For 9 crystals of space group Pmmm, we calculated the mean nearest-neighbour distance and shear modulus with MACE-MPA-0, using MACE, and collect the results here.

| crystal | mean nearest-neighbour distance (Å) | shear modulus (GPa) |
|---|---|---|
| LiLaCdP2 | 2.6239 | 27 |
| Fe2Co3Pd3 | 2.5859 | 82 |
| Y2PBrCl2 | 2.7568 | 27 |
| Ti2GeSnO8 | 1.9646 | 101 |
| MnCo3Pd2Pt2 | 2.6150 | 81 |
| ScCrB4 | 1.9347 | 209 |
| Hf4AlGa3 | 2.9386 | 57 |
| Lu2CoPtC2 | 2.0590 | 70 |
| Ca3SnSe4 | 2.9831 | 28 |

In this set, the mean nearest-neighbour distance is largest for Ca3SnSe4 (2.9831 Å) and smallest for ScCrB4 (1.9347 Å). Broadly, a larger mean nearest-neighbour distance goes with a lower shear modulus in this set. Despite a mean nearest-neighbour distance of 2.9386 Å, larger than the 2.6239 Å of LiLaCdP2, Hf4AlGa3 has a shear modulus of 57 GPa, which is higher than the 27 GPa of LiLaCdP2.